The table below gives the minimum optical phonon frequency and density of 10 crystals that contain hafnium. All values were calculated with PET-OMat-S in UPET.

| crystal | structure | min. optical phonon at Γ (cm⁻¹) | density (g/cm³) |
|---|---|---|---|
| HfGe3Sn2S9 | Cmmm | −215.12 | 3.9 |
| Ca3Hf3Al2C2 | P-4m2 | −79.30 | 5.9 |
| SrCaHfRuO6 | F-43m | −167.61 | 6.4 |
| HfCoSi4 | Amm2 | −46.81 | 6.8 |
| HfTa2VO8 | C222 | 72.09 | 7.4 |
| HfAg2PbO4 | P-6m2 | −145.59 | 8.1 |
| ZrHfNbN3 | P-3m1 | 70.65 | 9.7 |
| HfTaSi | P3_212 | 58.83 | 12.1 |
| Hf6C5N | C2/m | 121.29 | 12.8 |
| Hf6Ga2Re | P-62m | 54.22 | 12.8 |

As a rule, the density is higher where the minimum optical phonon frequency is higher, though the rule is not strict. The tendency does not hold for HfTa2VO8 and Hf6Ga2Re. With 72.09 cm⁻¹ against 54.22 cm⁻¹, HfTa2VO8 has the higher minimum optical phonon frequency, but with 7.4 g/cm³ against 12.8 g/cm³, its density is lower. Likewise, HfCoSi4 does not follow the tendency when set beside HfAg2PbO4. Although HfCoSi4 has a higher minimum optical phonon frequency than HfAg2PbO4 (−46.81 cm⁻¹ and −145.59 cm⁻¹), its density is lower, at 6.8 g/cm³ against 8.1 g/cm³ for HfAg2PbO4.

By convention, imaginary phonon frequencies are listed in the table as negative numbers. Any such entry indicates that the structure, as built here, is not stable.